### Drude plasma energy and product of resistivity and mean free path of crystals of space group Imm2

Calculated with PBEsol in VASP 6.6.1, the Drude plasma energy and product of resistivity and mean free path of 18 crystals of space group Imm2 are summarized in the following table. It should be kept in mind that calculations of this kind say nothing about whether all of these crystals can be made. Several exist only on paper.

| crystal | Drude plasma energy (eV) | resistivity × mean free path (×10⁻¹⁶ Ω m²) |
|---|---|---|
| ZrHfTiN3 | 7.4 | 7.247 |
| ZrTiVN3 | 5.4 | 7.907 |
| Y3Hf | 3.1 | 14.399 |
| Pt3Ru | 5.2 | 6.653 |
| FeCoPd | 5.7 | 7.997 |
| Ti2VMoN2 | 3.0 | 14.918 |
| TiTaVC3 | 5.3 | 9.626 |
| IrRu3 | 8.3 | 4.922 |
| TiTaWC3 | 6.6 | 8.123 |
| FeCoNi | 5.8 | 6.862 |
| ZnAg3 | 7.7 | 10.341 |
| ZrTiNbN3 | 7.4 | 6.998 |
| MgSc3 | 1.9 | 26.896 |
| Hf3Ti | 3.9 | 13.535 |
| Pd3Ru | 4.4 | 7.980 |
| FeCoPt | 5.7 | 7.293 |
| TiNbMo2 | 6.2 | 7.540 |
| YHf3 | 3.2 | 19.537 |

Among the crystals listed, the highest Drude plasma energy is found for IrRu3, at 8.3 eV, while MgSc3 has the lowest, at 1.9 eV. A larger product of resistivity and mean free path mostly goes together with a lower Drude plasma energy. One departure from this trend involves ZnAg3 and Pt3Ru: although the product of resistivity and mean free path of ZnAg3 is larger (10.341 ×10⁻¹⁶ Ω m² versus 6.653 ×10⁻¹⁶ Ω m²), its Drude plasma energy, 7.7 eV, is higher than that of Pt3Ru, 5.2 eV. Separating the 3 crystals that contain zirconium from the rest gives mean Drude plasma energies of 6.7 eV and 5.1 eV, respectively.